### A comparison of mean nearest-neighbour distance, lattice parameter b and band gap across crystals of space group Cmmm that contain germanium

For this report I calculated the mean nearest-neighbour distance, lattice parameter b and band gap of 8 crystals of space group Cmmm that contain germanium, using rSCAN in VASP 6.6.1, and the results are gathered in the table below.

| crystal | mean nearest-neighbour distance (Å) | b (Å) | band gap (eV) |
|---|---|---|---|
| W2SiGe | 2.545 | 4.597 | 0.0 |
| ZrTi2Si2Ge | 2.612 | 4.599 | 0.0 |
| TaGe | 2.595 | 5.027 | 0.0 |
| Si3GeO8 | 1.776 | 6.015 | 4.7 |
| SiGeO4 | 1.802 | 6.111 | 3.9 |
| TiGeO4 | 1.911 | 6.422 | 1.6 |
| HfGeO4 | 1.934 | 6.620 | 2.2 |
| ZrGeO4 | 1.940 | 6.677 | 1.9 |

For TiGeO4 1.6 eV, ZrGeO4 1.9 eV, HfGeO4 2.2 eV, where one element moves down a group, each step gives a higher value of the band gap. There is a general tendency for the mean nearest-neighbour distance to be smaller where the band gap is larger. HfGeO4 goes against this. Its band gap is larger than that of TiGeO4 (2.2 eV against 1.6 eV), yet its mean nearest-neighbour distance is larger (1.934 Å against 1.911 Å). The 5 crystals that contain oxygen have a mean band gap of 2.9 eV, whereas the others have a mean of 0.0 eV.